## Sheets that contain nitrogen compared by minimum direct gap and ionisation energy

This table brings together 8 sheets that contain nitrogen and their minimum direct gap and ionisation energy. The numbers come from HSE06@PBE calculations run in GPAW. All calculations start from crystal structures relaxed with PBEsol.

```
crystal,minimum direct gap (eV),ionisation energy (eV)
ZrIN,3.0,5.527
GaN,3.8,6.196
AlN,4.9,6.225
Al3P2N,2.7,5.234
ZrBrN,3.3,6.889
Ga3P2N,2.2,5.341
AlBN2,4.6,6.284
B3P2N,1.5,4.631
```

Looking down the ionisation energy column, the largest value belongs to ZrBrN (6.889 eV) and the smallest to B3P2N (4.631 eV). A larger minimum direct gap mostly goes with a higher ionisation energy here, although the trend is not strict. Not all crystals follow this pattern. The minimum direct gap is larger for AlN (4.9 eV) than for ZrBrN (3.3 eV), whereas the ionisation energy of AlN (6.225 eV) is lower than that of ZrBrN (6.889 eV). Taking the 3 crystals that contain phosphorus on their own, their ionisation energy averages 5.069 eV. For the remaining crystals the mean is 6.224 eV.